### Niobium vacancies and their maximum shift of a host atom, density of states near the Fermi level, outward shift of the neighbours and defect formation energy

We consider 13 niobium vacancies. Their maximum shift of a host atom, density of states near the Fermi level, outward shift of the neighbours and defect formation energy were calculated with VASP at the PBE+D3(BJ) level and are listed below.

| crystal | crystal structure | defect | max. shift of a host atom (Å) | DOS within 0.4 eV of the Fermi level (states/eV per atom) | mean outward shift of neighbours (Å) | defect formation energy (eV) |
|---|---|---|---|---|---|---|
| NbPBr | P-6m2 | Nb vacancy (next to 6 P), −0.75% biaxial strain in the (0001) plane, cell of 23 atoms | 0.588 | 0.54 | −0.56 | 2.2 |
| Nb2W2Se5S3 | P3m1 | Nb vacancy (next to 6 Se), cell of 35 atoms | 0.115 | 0.35 | −0.09 | 4.4 |
| TaNb3S8 | P2/m | Nb vacancy (site 3 of 3), cell of 23 atoms | 0.213 | 0.46 | −0.07 | 5.0 |
| NbS2 | CdI2 type | Nb vacancy, +1% biaxial strain in the (0001) plane, cell of 26 atoms | 0.118 | 0.39 | −0.03 | 4.3 |
| NbVSe4 | P-6m2 | Nb vacancy, cell of 23 atoms | 0.070 | 0.54 | −0.02 | 4.4 |
| Nb2WMoSe8 | Pmm2 | Nb vacancy (site 2 of 2), cell of 23 atoms | 0.041 | 0.60 | −0.01 | 5.2 |
| NbVS4 | P-6m2 | Nb vacancy, cell of 23 atoms | 0.055 | 0.56 | −0.01 | 5.8 |
| NbMoSe4 | P-6m2 | Nb vacancy, cell of 23 atoms | 0.068 | 0.29 | 0.01 | 4.3 |
| NbWS4 | Pmmn | Nb vacancy, cell of 23 atoms | 0.086 | 0.50 | 0.03 | 6.5 |
| NbMoSe2S2 | P3m1 | Nb vacancy, cell of 23 atoms | 0.138 | 0.26 | 0.03 | 4.7 |
| TaNbSeS3 | P3m1 | Nb vacancy, cell of 23 atoms | 0.085 | 0.61 | 0.07 | 5.9 |
| TaNbSe2S2 | P-6m2 | Nb vacancy, cell of 23 atoms | 0.091 | 0.63 | 0.08 | 5.9 |
| Nb2TeS3 | P3m1 | Nb vacancy (6-fold site), cell of 23 atoms | 0.145 | 0.73 | 0.08 | 5.9 |

On the whole, the crystals with the higher defect formation energy are also those with the larger outward shift of the neighbours. The Nb vacancy in TaNb3S8 and the Nb vacancy in NbMoSe4 form an exception: with defect formation energy values of 5.0 eV and 4.3 eV, the outward shift of the neighbours of the Nb vacancy in TaNb3S8 (−0.07 Å) is smaller than that of the Nb vacancy in NbMoSe4 (0.01 Å).

The defects are neutral, and their energies refer to atoms exchanged with the pure elements.